The table below lists 12 crystals of space group R3m that contain tellurium with their lattice parameter a and minimum optical phonon frequency, all of them calculated with rev-vdW-DF2 in CP2K 2026.2.

```
crystal     a (Å)  min. optical phonon at Γ (cm⁻¹)
As2Te2S      4.02                           -30.70
Hg2TeS       4.46                            10.05
ScGe2SbTe5   4.23                            25.10
LiInTe2      4.57                            27.24
GeBiSbTe4    4.38                            32.10
SnBiSbTe4    4.46                            32.88
In2TeSe      4.24                            38.68
LiAlTe2      4.38                            39.55
Sb2Te2S      4.26                            47.43
Zn2TeS       4.11                            58.79
GeSnTe2      4.39                            59.60
GeSnTeSe     4.27                            62.88
```

If you run down the column, LiInTe2 has the largest lattice parameter a at 4.57 Å, and As2Te2S has the smallest at 4.02 Å. As far as this table goes, the lattice parameter a and the minimum optical phonon frequency have no clear connection. The mean lattice parameter a is 4.21 Å for the 4 crystals that contain sulfur and 4.37 Å for all the rest. One thing to watch in this table is how imaginary frequencies are written. They show up as negative numbers, and any negative entry tells us the structure isn't stable in this form.